This table covers 12 crystals of space group P3m1 that contain arsenic and gives minimum optical phonon frequency and lattice parameter a for each. The values come from r2SCAN calculations run in VASP.

| crystal | min. optical phonon at Γ (cm⁻¹) | a (Å) |
|---|---|---|
| B4Sb2AsP | 83.80 | 3.499 |
| In4Sb2AsP | 29.45 | 4.432 |
| Ga4SbAs2P | 39.71 | 4.040 |
| AlGa2As3 | 57.63 | 4.012 |
| Al3SbAsP | 59.09 | 4.079 |
| InAgAsCl | 24.36 | 4.286 |
| Al3As2P | 73.35 | 3.966 |
| AlInBiAs | 31.97 | 4.354 |
| Al4Sb2AsP | 45.60 | 4.143 |
| AlGaInAs3 | 50.31 | 4.114 |
| Ga4Sb2AsP | 47.75 | 4.128 |
| Al2GaSb2As | 50.94 | 4.246 |

B4Sb2AsP has the highest minimum optical phonon frequency in the table, 83.80 cm⁻¹. InAgAsCl has the lowest minimum optical phonon frequency, 24.36 cm⁻¹. Crystals with a higher minimum optical phonon frequency tend to have a smaller lattice parameter a. Exceptions exist. Take Al2GaSb2As: its minimum optical phonon frequency, 50.94 cm⁻¹, is higher than that of Ga4SbAs2P, 39.71 cm⁻¹. Yet its lattice parameter a, 4.246 Å, is larger than that of Ga4SbAs2P, 4.040 Å. Down one group of the periodic table: B4Sb2AsP 83.80 cm⁻¹, Al4Sb2AsP 45.60 cm⁻¹, Ga4Sb2AsP 47.75 cm⁻¹, In4Sb2AsP 29.45 cm⁻¹. The minimum optical phonon frequency does not change in one direction throughout. The crystals that contain indium, 4 of them, have a mean minimum optical phonon frequency of 34.02 cm⁻¹. For those that do not, it is 57.23 cm⁻¹.